For 14 crystals of space group R3m, we calculated the volume per atom and density with r2SCAN+rVV10, using VASP 6.6.1, and the results are collected in the table below. No calculation is needed for the mean atomic mass, which follows from the formula of each crystal.

| crystal | volume per atom (Å³) | density (g/cm³) | mean atomic mass (u) |
|---|---|---|---|
| In2B3PN4 | 10.346 | 5.6 | 35 |
| TaGaC2 | 13.410 | 8.5 | 69 |
| ZnCdO2 | 13.886 | 6.3 | 52 |
| ZrSiC2 | 14.028 | 4.2 | 36 |
| NbS2 | 19.556 | 4.4 | 52 |
| In2CS | 20.734 | 5.5 | 68 |
| SiGe | 21.300 | 3.9 | 50 |
| Al2SeS | 23.338 | 2.9 | 41 |
| Zn4CdSe5 | 23.606 | 5.4 | 77 |
| Mg3CdSeS3 | 23.883 | 3.1 | 45 |
| PbSnS3 | 24.980 | 5.6 | 84 |
| Ge2SnSb2Se6 | 25.895 | 5.7 | 89 |
| GaIn4As5 | 27.078 | 5.5 | 90 |
| InSbTe2S | 29.107 | 6.0 | 105 |

In general, the mean atomic mass is higher where the volume per atom is larger, although the trend is not strict. An exception is Al2SeS: its volume per atom is larger than that of TaGaC2 (23.338 Å³ against 13.410 Å³), yet its mean atomic mass is lower (41 u against 69 u).

The comparison of Mg3CdSeS3 with In2CS departs from the tendency as well, since Mg3CdSeS3 has the larger volume per atom, 23.883 Å³ compared with 20.734 Å³, while its mean atomic mass is lower, at 45 u against 68 u. The largest volume per atom in the table belongs to InSbTe2S (29.107 Å³), and the smallest belongs to In2B3PN4 (10.346 Å³).